Minimum direct gaps of selected crystals that contain lead

The following table summarizes calculated minimum direct gaps for 7 crystals that contain lead. The calculations employed PBE as implemented in FLEUR. Prior to these calculations, all structures had been relaxed using PBEsol. The mean atomic mass listed in the table is derived from the composition rather than from the calculations.

| crystal | structure | mean atomic mass (u) | minimum direct gap (eV) |
|---|---|---|---|
| Pb5TeS4 | I4/m | 129.18 | 0.269 |
| CsPb2Cl5 | I4/mcm | 90.57 | 4.018 |
| CdPbSeS | P3m1 | 107.66 | 1.574 |
| SnPbTe2 | R-3m | 145.28 | 0.295 |
| Pb2OF5 | C2/m | 65.67 | 1.646 |
| Sr2ZrPbO6 | I4/m | 56.97 | 2.482 |
| PbS | zinc blende | 119.63 | 1.223 |

In general, the mean atomic mass is lower where the minimum direct gap is larger, although the relation is not strict. One departure from the trend concerns CsPb2Cl5 and Pb2OF5: the minimum direct gap of CsPb2Cl5 is larger (4.018 eV versus 1.646 eV), yet its mean atomic mass (90.57 u) is higher than that of Pb2OF5 (65.67 u).

The mean minimum direct gap is 1.022 eV for the 3 crystals that contain sulfur and 2.110 eV for all others. The minimum direct gap ranges from 0.269 eV for Pb5TeS4 to 4.018 eV for CsPb2Cl5.